The band gap, density and volume per atom of crystals that contain oxygen from calculation

Listed below are the band gap, density and volume per atom of 8 crystals that contain oxygen. All values were calculated with LDA in VASP.

<table>
<tr><th>crystal</th><th>structure</th><th>band gap (eV)</th><th>density (g/cm³)</th><th>volume per atom (Å³)</th></tr>
<tr><td>LuAl2BiO6</td><td>P4/mmm</td><td>2.511</td><td>8.986</td><td>9.866</td></tr>
<tr><td>RhO2</td><td>rutile</td><td>0.000</td><td>7.470</td><td>9.996</td></tr>
<tr><td>Mg3CdPb2O8</td><td>R-3m</td><td>0.000</td><td>7.040</td><td>12.260</td></tr>
<tr><td>AlIn3O6</td><td>R-3</td><td>1.857</td><td>6.803</td><td>11.410</td></tr>
<tr><td>Zn5CdS5O</td><td>P3m1</td><td>0.544</td><td>4.678</td><td>18.211</td></tr>
<tr><td>BAsO4</td><td>I-4</td><td>4.482</td><td>3.710</td><td>11.169</td></tr>
<tr><td>Na4Br2O</td><td>I4/mmm</td><td>2.088</td><td>3.173</td><td>20.021</td></tr>
<tr><td>AlGaP2O8</td><td>C2</td><td>4.985</td><td>2.900</td><td>13.677</td></tr>
</table>

The crystals with a larger volume per atom mostly have a lower density. Mg3CdPb2O8 runs against this tendency: its volume per atom is larger than that of BAsO4 (12.260 Å³ vs. 11.169 Å³), but its density is higher (7.040 g/cm³ vs. 3.710 g/cm³).

Although the atoms of Mg3CdPb2O8 take up more room than those of BAsO4, they are heavier on average (52 u against 25 u), which makes Mg3CdPb2O8 the denser of the two. The volume per atom is largest for Na4Br2O (20.021 Å³) and smallest for LuAl2BiO6 (9.866 Å³).